Here we look at 9 crystals of space group Cmmm that contain tin. The table shows their formation energy and volume per atom. We calculated these values with PBE, using VASP. The average atomic mass is given for reference. It follows from the formula of each crystal.

<table>
<tr><th>crystal</th><th>mean atomic mass (u)</th><th>formation energy (eV/atom)</th><th>volume per atom (Å³)</th></tr>
<tr><td>Sr3ZrSn2O9</td><td>49</td><td>-2.56</td><td>14.12</td></tr>
<tr><td>DyCr6In2Sn4</td><td>91</td><td>0.09</td><td>19.19</td></tr>
<tr><td>Hf2Sn3O10</td><td>58</td><td>-2.39</td><td>12.68</td></tr>
<tr><td>Li7Sn2</td><td>32</td><td>-0.38</td><td>17.68</td></tr>
<tr><td>HoNiSn4</td><td>116</td><td>-0.34</td><td>23.51</td></tr>
<tr><td>TmCr6Sn6</td><td>92</td><td>0.06</td><td>18.67</td></tr>
<tr><td>Nd3Mn2Sn7</td><td>114</td><td>-0.39</td><td>25.53</td></tr>
<tr><td>ZrHf2SnO8</td><td>58</td><td>-3.02</td><td>12.79</td></tr>
<tr><td>VCu6Sn6</td><td>88</td><td>0.13</td><td>18.29</td></tr>
</table>

Which crystal has the largest volume per atom? The answer is Nd3Mn2Sn7, with 25.53 Å³. The smallest volume per atom is found for Hf2Sn3O10, with 12.68 Å³. The mean atomic mass and the volume per atom tend to move together. Where the mean atomic mass is higher, the volume per atom is usually larger too. A few crystals may not follow this. Here is one exception. The mean atomic mass of Hf2Sn3O10 is 58 u, and that of Li7Sn2 is 32 u. So Hf2Sn3O10 has the higher mean atomic mass. But the volume per atom of Hf2Sn3O10 is smaller: 12.68 Å³, compared with 17.68 Å³ for Li7Sn2.

Not every crystal here has been made. Some exist only on paper, and calculations of this kind cannot tell us which ones can be.